For this sheet I ran SevenNet-l3i5 calculations in SevenNet on 11 point defects in crystals that contain germanium. The table gives the resulting outward shift of the neighbours, maximum shift of a host atom and defect formation energy.

```
crystal,crystal structure,defect,mean outward shift of neighbours (Å),max. shift of a host atom (Å),defect formation energy (eV)
Si3GeSnC3,P3m1,"C vacancy (next to 4 Si), cell of 31 atoms",-0.22,1.379,-0.228
SiGe3O8,P2/m,"Ge vacancy (site 2 of 2), cell of 47 atoms",0.07,0.092,11.237
Si9Ge,R3m,"Si vacancy (site 1 of 9), cell of 29 atoms",-0.24,0.368,2.460
Ge2TeS,Cm,"Te-on-S antisite, cell of 36 atoms",0.23,0.243,0.423
SiGe,Cm,"Ge-on-Si antisite (site 1 of 5), cell of 30 atoms",0.05,0.051,-0.050
Si7Ge,Pm,"Si vacancy (site 5 of 7), cell of 31 atoms",-0.27,0.383,2.329
SiGe2,Pm,"Si vacancy (site 1 of 4), cell of 23 atoms",-0.52,1.950,1.391
Si3Ge13,Cm,"Si vacancy (site 1 of 2), cell of 31 atoms",-0.30,0.379,1.651
Si5Ge3,R3m,"Si-on-Ge antisite (site 1 of 3), cell of 32 atoms",-0.04,0.045,-0.055
SiGe5N8,R-3m,"Ge vacancy (6-fold site), cell of 27 atoms",0.12,0.146,7.894
GeSb2Te4,R-3m,"Sb vacancy, cell of 27 atoms",-0.05,0.146,0.379
```

In this table the Si vacancy in SiGe2 has the largest maximum shift of a host atom, 1.950 Å, and the Si-on-Ge antisite in Si5Ge3 the smallest, 0.045 Å. Crystals with a larger outward shift of the neighbours mostly have a smaller maximum shift of a host atom. One counterexample is the Te-on-S antisite in Ge2TeS compared with the Si-on-Ge antisite in Si5Ge3. Its outward shift of the neighbours is larger (0.23 Å versus -0.04 Å), while its maximum shift of a host atom is larger (0.243 Å versus 0.045 Å).

I treat the defects as neutral and take the pure elements as the source and sink of exchanged atoms.